Table of refractive index at 589 nm with excitons and exciton binding energy for crystals of two elements

The table lists 9 crystals of two elements together with their refractive index at 589 nm with excitons and exciton binding energy, calculated with G0W0+BSE in VASP 6.6.1. All calculations use structures relaxed beforehand with HSE06+D3. The column of mean atomic masses does not derive from the calculations. It follows from the composition given by the formula.

```
crystal            refractive index at 589 nm, with excitons  mean atomic mass (u)  binding energy of the lowest direct exciton (eV)
CO2 (rutile)                                           1.430                 14.67                                             4.880
CO2 (Pbcn)                                             1.412                 14.67                                             4.584
CF4 (C2/c)                                             1.296                 17.60                                             3.626
CS2 (Pbcn)                                             1.764                 25.38                                             2.852
Se2C (Pbcn)                                            1.956                 56.65                                             1.961
AsCl3 (R-3)                                            1.754                 45.32                                             1.797
GeBr3 (R-3)                                            1.801                 78.09                                             1.541
GeI3 (R-3)                                             2.099                113.33                                             1.126
HgCl2 (CdI2 type)                                      2.194                 90.50                                             0.624
```

- A higher mean atomic mass goes, as a rule, with a higher refractive index at 589 nm with excitons.
- A counterexample is provided by CF4 and CO2 (rutile). The mean atomic mass is 17.60 u for CF4 and 14.67 u for CO2 (rutile), so that of CF4 is higher. The refractive index at 589 nm with excitons is 1.296 for CF4 and 1.430 for CO2 (rutile), so that of CF4 is lower.
- The highest refractive index at 589 nm with excitons in the table belongs to HgCl2, with 2.194, and the lowest to CF4, with 1.296.
- A mean refractive index at 589 nm with excitons of 1.572 is found for the 5 crystals that contain carbon, and one of 1.962 for the rest.